## Formation energy and effective hole mass of crystals that contain indium

For 16 crystals that contain indium we calculated formation energy and effective hole mass with revPBE, using SIESTA, and collected the results in the table.

| crystal | formation energy (eV/atom) | hole mass (mₑ) |
|---|---|---|
| InBN2 (P3m1) | 0.182 | 0.34 |
| Ga2InAsP2 (Imm2) | −0.332 | 0.09 |
| InBN2 (P-4m2) | 0.040 | 0.29 |
| YScInN3 (I4mm) | −1.122 | 0.36 |
| TaVIn2O8 (Amm2) | −2.119 | 2.51 |
| AlGaIn4N6 (Cm) | −0.236 | 0.15 |
| YIn2N3 (P-3m1) | −0.417 | 0.67 |
| ScInN2 (P-4m2) | −0.806 | 1.17 |
| ZnInSiN3 (Cc) | −0.465 | 0.83 |
| Sc2GaInO6 (Cm) | −2.462 | 4.45 |
| InAgPCl (P3m1) | −0.391 | 0.20 |
| AlGaIn2O6 (R3) | −1.768 | 1.74 |
| YZn2InSi2N6 (P1) | −0.760 | 1.43 |
| In4TeSe2S (Cm) | −0.459 | 0.63 |
| GaInCdSe4 (I-4) | −0.642 | 0.34 |
| RbZr2InO6 (I-42m) | −2.457 | 1.48 |

InBN2 (P3m1) tops the table in formation energy with 0.182 eV/atom, while Sc2GaInO6 comes last with −2.462 eV/atom. In most pairs, the crystal with the higher formation energy has the smaller effective hole mass. Compare InBN2 (P3m1) with Ga2InAsP2. With 0.182 eV/atom, InBN2 (P3m1) has a higher formation energy than Ga2InAsP2 (−0.332 eV/atom), and still its effective hole mass of 0.34 mₑ is larger than that of Ga2InAsP2, which is 0.09 mₑ. The same happens for YIn2N3 and GaInCdSe4. Although YIn2N3 has the higher formation energy of the two (−0.417 eV/atom for YIn2N3, −0.642 eV/atom for GaInCdSe4), its effective hole mass is larger, with 0.67 mₑ against 0.34 mₑ for GaInCdSe4. Sc2GaInO6 and RbZr2InO6 have nearly the same formation energy (−2.462 eV/atom and −2.457 eV/atom) but clearly different effective hole masses: 4.45 mₑ and 1.48 mₑ. A mean formation energy of −2.202 eV/atom holds for the 4 crystals that contain oxygen, compared with −0.451 eV/atom for the others.